The table lists the density of states near the Fermi level and Fermi velocity of 6 crystals of four elements, calculated with WC in Quantum ESPRESSO. Structural relaxation had been carried out with r2SCAN before the present calculations. The mean atomic mass is not a calculated result but follows directly from the chemical formula.

\begin{tabular}{lrrrr}
\hline
crystal & structure & mean atomic mass (u) & DOS within 0.2 eV of the Fermi level (states/eV per atom) & mean Fermi velocity (×10⁵ m/s) \\
\hline
TiWCN & R3m & 64.4 & 0.3 & 6.23 \\
ZnPbTeS & P4/mmm & 108.1 & 0.4 & 5.32 \\
ZrMoCN & R3m & 53.3 & 0.4 & 4.89 \\
TiMoCN & R3m & 42.5 & 0.4 & 5.27 \\
TiVCN & P4/mmm & 31.2 & 0.5 & 4.79 \\
ZnCuTeS & R3m & 72.1 & 0.6 & 4.24 \\
\hline
\end{tabular}

The density of states near the Fermi level mostly decreases as the Fermi velocity increases. Of the crystals in the table, TiWCN has the highest Fermi velocity (6.23 ×10⁵ m/s) and ZnCuTeS the lowest Fermi velocity (4.24 ×10⁵ m/s).